For this exercise we took 6 crystals that contain antimony and calculated their density and mean nearest-neighbour distance with r2SCAN, using the unnamed plane-wave code. The results are in the table. Unlike the other columns, the mean atomic mass needed no calculation. We worked it out from the formula.

| crystal | density (g/cm³) | mean nearest-neighbour distance (Å) | mean atomic mass (u) |
|---|---|---|---|
| ZrCoSb (half-Heusler) | 8.09 | 2.627 | 91 |
| AlSb (rock salt) | 5.26 | 2.864 | 74 |
| YGeSbTe4 (I-4m2) | 5.80 | 3.043 | 113 |
| Li2Sb2SeS3 (Pm) | 3.94 | 2.512 | 54 |
| LiAuSb (P4_2/mmc) | 8.10 | 2.791 | 109 |
| Pt4BiSb7 (R3) | 10.95 | 2.696 | 153 |

As a rule, a higher density went along with a higher mean atomic mass in this table. The rule was a tendency, and it had exceptions. Not all crystals followed this. Compared with YGeSbTe4, ZrCoSb had a higher density, 8.09 g/cm³ against 5.80 g/cm³, and still a lower mean atomic mass, 91 u against 113 u.

Density is the mean atomic mass divided by the volume per atom. For YGeSbTe4, the volume per atom was 32.48 Å³, and for ZrCoSb it was 18.60 Å³. That was enough to make YGeSbTe4 the less dense of the two, even though its atoms were heavier. Looking down the density column, we found the largest value for Pt4BiSb7 (10.95 g/cm³) and the smallest for Li2Sb2SeS3 (3.94 g/cm³).